The table lists band gaps for 14 crystals of space group I-42d, calculated with LDA in Quantum ESPRESSO. The mean atomic mass in the table comes from the formula of each crystal rather than from the calculations.

| crystal | band gap (eV) | mean atomic mass (u) |
|---|---|---|
| MgGeP2 | 1.245 | 40 |
| CO2 | 7.562 | 15 |
| GaAgTe2 | 0.257 | 108 |
| InAlN2 | 1.487 | 42 |
| GaAlN2 | 3.078 | 31 |
| GeO2 | 3.823 | 35 |
| CuAsN2 | 0.000 | 42 |
| SnS2 | 1.422 | 61 |
| SiO2 | 5.794 | 20 |
| CuPN2 | 1.851 | 31 |
| MgSiN2 | 3.369 | 20 |
| Mg2SO | 1.133 | 24 |
| AgBS2 | 1.722 | 46 |
| NaPN2 | 4.629 | 20 |

On the whole, band gap and mean atomic mass move in opposite directions here: where the band gap is larger, the mean atomic mass is mostly lower. The tendency does not hold for AgBS2 and Mg2SO. Although the band gap of AgBS2 is larger (1.722 eV compared with 1.133 eV), its mean atomic mass of 46 u is higher than the 24 u of Mg2SO. In the series CO2 7.562 eV, SiO2 5.794 eV, GeO2 3.823 eV, only one element changes, moving down a group of the periodic table, and the band gap falls at each step. The 4 crystals that contain oxygen have a mean band gap of 4.578 eV, compared with 1.906 eV for the others.